## Computed density, formation energy and mean nearest-neighbour distance for crystals that contain magnesium

The table lists the density, formation energy and mean nearest-neighbour distance of 7 crystals that contain magnesium, calculated with PBE in GPAW.

| crystal | structure | density (g/cm³) | formation energy (eV/atom) | mean nearest-neighbour distance (Å) |
|---|---|---|---|---|
| Mg3Te2Se | P-6m2 | 4.493 | -0.86 | 2.901 |
| Y2MgGe2 | P4/mbm | 5.126 | -0.80 | 2.777 |
| Mg3ZnS4 | Pm-3m | 3.156 | -1.21 | 2.598 |
| MgS | P6_3mc | 2.029 | -1.44 | 2.463 |
| MgZn3S4 | P3m1 | 3.463 | -0.97 | 2.370 |
| BaMgCdTeO6 | F-43m | 6.342 | -1.72 | 2.132 |
| BaSrCaMgSi2O8 | P3m1 | 4.240 | -2.92 | 1.857 |

- At the extremes of mean nearest-neighbour distance stand Mg3Te2Se with 2.901 Å and BaSrCaMgSi2O8 with 1.857 Å.
- A higher formation energy mostly goes with a larger mean nearest-neighbour distance.
- The tendency does not hold for Y2MgGe2 and Mg3Te2Se: the formation energy of Y2MgGe2 is higher (-0.80 eV/atom against -0.86 eV/atom), but its mean nearest-neighbour distance, 2.777 Å, is smaller than that of Mg3Te2Se, 2.901 Å.